## Calculated volume per atom and density of crystals of space group P-3m1 that contain silicon

Below we give the volume per atom and density for 7 crystals of space group P-3m1 that contain silicon, as calculated with LDA in Quantum ESPRESSO 7.5. Unlike the other columns, the mean atomic mass is not a calculated result. It follows from the formula alone.

| crystal | volume per atom (Å³) | mean atomic mass (u) | density (g/cm³) |
|---|---|---|---|
| AlCo2Si2 | 11.74 | 40.2 | 5.7 |
| Co2IrSi6 | 13.09 | 53.2 | 6.7 |
| Co2PdSi6 | 13.21 | 43.6 | 5.5 |
| SiGe | 20.77 | 50.4 | 4.0 |
| Si3C | 15.97 | 24.1 | 2.5 |
| Co2RuSi6 | 12.95 | 43.0 | 5.5 |
| SiGe3 | 21.42 | 61.5 | 4.8 |

Of all entries, SiGe3 shows the largest volume per atom, at 21.42 Å³, while AlCo2Si2 shows the smallest volume per atom, at 11.74 Å³. The density and the volume per atom run in opposite directions: where the density is higher, the volume per atom is usually smaller. Compared with Si3C, SiGe3 has a higher density (4.8 g/cm³ against 2.5 g/cm³), yet a larger volume per atom (21.42 Å³ against 15.97 Å³), contrary to the trend. SiGe3 takes up more volume per atom than Si3C yet has the higher density. The reason is the mean atomic mass, 61.5 u for SiGe3 against 24.1 u for Si3C, because density is this mass divided by the volume per atom. We split the table into the 4 crystals that contain cobalt and the others. Their mean volume per atom is 12.75 Å³ and 19.39 Å³, respectively. Volumes from LDA tend to be slightly smaller than measured ones, which makes the densities slightly too high.